### Calculated c-axis lattice thermal conductivity at 300 K, maximum zone-centre phonon frequency without LO shift and minimum optical phonon frequency of crystals of space group P3m1

Listed here are 13 crystals of space group P3m1 with their c-axis lattice thermal conductivity at 300 K, maximum zone-centre phonon frequency without LO shift and minimum optical phonon frequency. The values were calculated with PET-MAD-S 1.6, using UPET 0.3.1.

```
crystal     c-axis lattice thermal conductivity at 300 K (W/(m K))  max. phonon at Γ, no LO shift (cm⁻¹)  min. optical phonon at Γ (cm⁻¹)
MgHgSe2                                                        1.5                                271.70                             40.7
YScInN3                                                        9.0                                611.02                            112.1
In3SbAsP                                                       9.8                                300.93                             37.6
Ga3SbAsP                                                      17.1                                343.18                             53.2
AlGa5As2P4                                                    18.8                                466.89                             40.8
Al3SbAsP                                                      21.2                                415.87                             59.4
Al2SbP                                                        24.5                                403.65                             77.5
Al3Ga3AsP5                                                    31.8                                470.20                             48.6
ScGaN2                                                        41.3                                643.63                            150.2
Al3InN4                                                       42.1                                816.38                             99.2
Si11Ge                                                        43.6                                502.87                             62.2
MgGeN2                                                        43.9                                851.00                            172.2
B3SbAsP                                                       87.3                                743.89                            104.0
```

- There is a general tendency for the maximum zone-centre phonon frequency without LO shift to be higher in crystals with a higher c-axis lattice thermal conductivity at 300 K.
- Compared with YScInN3, Al2SbP has the higher c-axis lattice thermal conductivity at 300 K (24.5 W/(m K) against 9.0 W/(m K)) and yet the lower maximum zone-centre phonon frequency without LO shift (403.65 cm⁻¹ against 611.02 cm⁻¹).
- The c-axis lattice thermal conductivity at 300 K is highest for B3SbAsP and lowest for MgHgSe2, the two values being 87.3 W/(m K) and 1.5 W/(m K).
- The c-axis lattice thermal conductivity at 300 K decreases steadily along the series B3SbAsP 87.3 W/(m K), Al3SbAsP 21.2 W/(m K), Ga3SbAsP 17.1 W/(m K), In3SbAsP 9.8 W/(m K), in which one element is replaced by the next below it in its group.
- Close agreement in c-axis lattice thermal conductivity at 300 K between Si11Ge and MgGeN2 (43.6 W/(m K) against 43.9 W/(m K)) is not matched in maximum zone-centre phonon frequency without LO shift, where the values are 502.87 cm⁻¹ and 851.00 cm⁻¹.